# Silver-doped crystals, calculated change in volume per atom, density of states near the Fermi level and distance to the site's neighbours

Unnamed-code calculations with PBEsol gave the change in volume per atom, density of states near the Fermi level and distance to the site's neighbours of the 12 silver-doped crystals set out in the table.

```
crystal      crystal structure                                                             defect  change in volume (%)  DOS within 0.4 eV of the Fermi level (states/eV per atom)  mean distance to neighbours (Å)
FePt3                   P4/mmm                                         Ag-doped, cell of 32 atoms                   0.3                                                      0.920                            2.746
FeCoNiPt                  Pmmm                                         Ag-doped, cell of 32 atoms                   1.7                                                      0.807                            2.652
Ir3W                  P6_3/mmc                                         Ag-doped, cell of 24 atoms                   0.6                                                      0.586                            2.757
Ni2CuAu3Sn2               Amm2                                         Ag-doped, cell of 32 atoms                  -0.5                                                      0.516                            2.787
VO2                   P4_2/mnm                                         Ag-doped, cell of 24 atoms                   5.6                                                      0.411                            2.191
Cu3AsSe4                 I-42m                                         Ag-doped, cell of 32 atoms                   1.6                                                      0.407                            2.541
MnPt5P                  P4/mmm                                         Ag-doped, cell of 28 atoms                   0.5                                                      0.402                            2.545
Au2PdSn3                  R-3c                                         Ag-doped, cell of 24 atoms                   1.4                                                      0.358                            2.851
HfRu                      Cmmm  Ag-doped, −2% biaxial strain in the (110) plane, cell of 32 atoms                   0.6                                                      0.357                            2.969
CoPtSi2                 Pmn2_1                                         Ag-doped, cell of 32 atoms                   0.4                                                      0.272                            2.595
AlCu                      C2/m                                         Ag-doped, cell of 30 atoms                   1.7                                                      0.196                            2.647
Ge                     diamond                                         Ag-doped, cell of 32 atoms                   0.6                                                      0.190                            2.476
```

As far as this table goes, knowing the density of states near the Fermi level of a crystal tells one little about its distance to the site's neighbours.